# Calculated ionisation energy, minimum direct gap and electron affinity for films that contain selenium

The numbers below are calculated, not measured: ionisation energy, minimum direct gap and electron affinity for 14 films that contain selenium, obtained with PW91 in SIESTA. The crystal structures were relaxed beforehand with PBEsol, not with the method used for these values.

| crystal | crystal structure | film | ionisation energy (eV) | minimum direct gap (eV) | electron affinity (eV) |
|---|---|---|---|---|---|
| CsRbSe(100) | P4/nmm | 8.6 Å | 2.7 | 1.725 | 1.04 |
| MgSe(11-20) | wurtzite | 8.4 Å | 6.3 | 3.081 | 3.25 |
| Pb3Se2C3O7(010) | – | 8 Å, Se at the surface | 5.0 | 1.727 | 3.26 |
| Pb5Se4S(110) | I4/mmm | 12.1 Å | 4.4 | 1.008 | 3.39 |
| Cd5SeS4(11-20) | R3m | 4.2 Å | 5.8 | 2.326 | 3.51 |
| Ca2Ge2Te3Se3(010) | Cm | 4.8 Å | 4.9 | 1.312 | 3.63 |
| Pb5TeSeS3(11-20) | R3m | 6.4 Å | 4.4 | 0.833 | 3.81 |
| GaCuSe2(110) | I-42d | 7.9 Å | 5.1 | 1.272 | 3.84 |
| Pb5Te2Se2S(11-20) | R3m | 6.6 Å | 4.5 | 0.739 | 3.90 |
| HgCdSe2(11-20) | P3m1 | 6.5 Å | 5.6 | 1.663 | 3.93 |
| PtTeSe(11-20) | P3m1 | 3.9 Å | 4.3 | 0.739 | 4.10 |
| Sn2SeS3(110) | Imm2 | 5.2 Å | 5.5 | 1.285 | 4.45 |
| OsSe2(001) | Pa-3 | 8.9 Å | 4.8 | 0.268 | 4.52 |
| AlInSe3(11-20) | R3c | 6.6 Å | 5.6 | 0.741 | 4.87 |

Of all the entries, OsSe2(001) has the smallest minimum direct gap (0.268 eV), while MgSe(11-20) has the largest (3.081 eV). On the whole, electron affinity and minimum direct gap move in opposite directions here. Where the electron affinity is larger, the minimum direct gap is usually smaller. HgCdSe2(11-20) and Pb5Se4S(110) go against the trend. The electron affinity is larger for HgCdSe2(11-20) (3.93 eV versus 3.39 eV), but the minimum direct gap of HgCdSe2(11-20) (1.663 eV) is larger than that of Pb5Se4S(110) (1.008 eV).